## Outward shift of the neighbours and maximum shift of a host atom of point defects in crystals that contain caesium

Below are 11 point defects in crystals that contain caesium with their outward shift of the neighbours and maximum shift of a host atom, all computed with PBEsol using Quantum ESPRESSO 7.5.

| crystal | crystal structure | defect | mean outward shift of neighbours (Å) | max. shift of a host atom (Å) |
|---|---|---|---|---|
| CsAuCl3 | I4/mmm | Au vacancy (2-fold site), cell of 29 atoms | 0.44 | 0.44 |
| CsSr2AsCl2 | P-6m2 | As vacancy, cell of 23 atoms | 0.07 | 0.16 |
| CsRbNaScF6 | F-43m | Na vacancy, cell of 39 atoms | 0.04 | 0.17 |
| CsCl | CsCl type | Cs vacancy, cell of 31 atoms | 0.12 | 0.23 |
| CsKHCl | P4mm | Cs vacancy, cell of 31 atoms | 0.21 | 0.27 |
| Cs2BrCl | P4/mmm | Br vacancy, +1.2% biaxial strain in the (001) plane, cell of 31 atoms | 0.00 | 0.01 |
| CsF | rock salt | Cs vacancy, cell of 31 atoms | 0.18 | 0.18 |
| CsHgF3 | P4/mmm | Hg vacancy, −1.2% biaxial strain in the (001) plane, cell of 29 atoms | 0.24 | 0.30 |
| Cs2LiIrC6N6 | Fm-3m | Cs vacancy, cell of 31 atoms | 0.03 | 0.10 |
| CsNiF3 | P6_3/mmc | Cs vacancy, cell of 29 atoms | 0.05 | 0.07 |
| CsGeIBr2 | Amm2 | I vacancy, cell of 29 atoms | -0.03 | 0.25 |

On the whole, the maximum shift of a host atom is larger for crystals whose outward shift of the neighbours is larger. An exception: the As vacancy in CsSr2AsCl2 has a larger outward shift of the neighbours than the I vacancy in CsGeIBr2 (0.07 Å against -0.03 Å), yet its maximum shift of a host atom is smaller (0.16 Å against 0.25 Å). The outward shift of the neighbours is largest for the Au vacancy in CsAuCl3 (0.44 Å) and smallest for the I vacancy in CsGeIBr2 (-0.03 Å).